Crystals that contain germanium compared by volume per atom, elastic constant C44 and elastic constant C33

The table below lists the volume per atom, elastic constant C44 and elastic constant C33 of 10 crystals that contain germanium, as calculated with MACE-MPA-0 in MACE.

| crystal | structure | volume per atom (Å³) | C44 (GPa) | C33 (GPa) |
|---|---|---|---|---|
| NbCo6Ge6 | P6/mmm | 13.13 | 60.83 | 368.74 |
| Ta3Co3SiGe2 | P-6 | 13.81 | 127.66 | 276.90 |
| ZrHfGe2O8 | I-4 | 10.71 | 72.73 | 297.20 |
| Pt4GeSn | P-6m2 | 16.57 | 3.94 | 192.04 |
| GePbB2O6 | R-3 | 11.36 | 40.14 | 126.89 |
| Si7GeC8 | R3m | 10.76 | 128.63 | 503.31 |
| Ge2TeSe | P4/mmm | 24.87 | 17.36 | 147.33 |
| Ir2Si2Ge | I4/mmm | 15.91 | 37.70 | 287.58 |
| ZrCo6Si3Ge3 | P-6m2 | 12.76 | 85.79 | 477.90 |
| GePb5C4 | R3m | 21.01 | 14.19 | 91.12 |

With 24.87 Å³, Ge2TeSe shows the largest volume per atom of the set, while ZrHfGe2O8, with 10.71 Å³, shows the smallest. Crystals with a larger volume per atom tend, on the whole, to have a lower elastic constant C44. The tendency does not hold for Ta3Co3SiGe2 and GePbB2O6. With a volume per atom of 13.81 Å³, Ta3Co3SiGe2 exceeds GePbB2O6 (11.36 Å³) in this respect, but its elastic constant C44 of 127.66 GPa is higher than that of GePbB2O6, which is 40.14 GPa. The same departure is seen for Ge2TeSe relative to Pt4GeSn: with 24.87 Å³ against 16.57 Å³, Ge2TeSe has the larger volume per atom, and yet its elastic constant C44 (17.36 GPa) is higher than that of Pt4GeSn (3.94 GPa). The volume per atom hardly distinguishes ZrHfGe2O8 (10.71 Å³) from Si7GeC8 (10.76 Å³), whereas the elastic constant C44 does, being 72.73 GPa for the former and 128.63 GPa for the latter.